Here we look at 6 crystals with the fluorite structure. Their volume per atom and formation energy, given in the table, come from calculations with PET-OMAD-S carried out in UPET. Unlike the other columns, the mean atomic mass needs no calculation of this kind, since it follows from the formula.

```
crystal  volume per atom (Å³)  mean atomic mass (u)  formation energy (eV/atom)
TiH2                    6.976                    17                      -0.597
PdSi2                  15.875                    54                      -0.289
PdGe2                  17.793                    84                      -0.276
CuSn2                  21.705                   100                      -0.011
RhSn2                  20.988                   113                      -0.451
PdSn2                  22.297                   115                      -0.442
```

Of all the crystals in the table, PdSn2 has the largest volume per atom, 22.297 Å³, and TiH2 the smallest, 6.976 Å³. Broadly speaking, the crystals with a higher mean atomic mass are also those with a larger volume per atom, though the link is a tendency rather than a rule.

One exception is RhSn2 compared with CuSn2. Its mean atomic mass of 113 u exceeds the 100 u of CuSn2, while its volume per atom of 20.988 Å³ is smaller than the 21.705 Å³ of CuSn2. The volume per atom increases steadily through the series PdSi2 15.875 Å³, PdGe2 17.793 Å³, PdSn2 22.297 Å³, in which one element descends its group of the periodic table.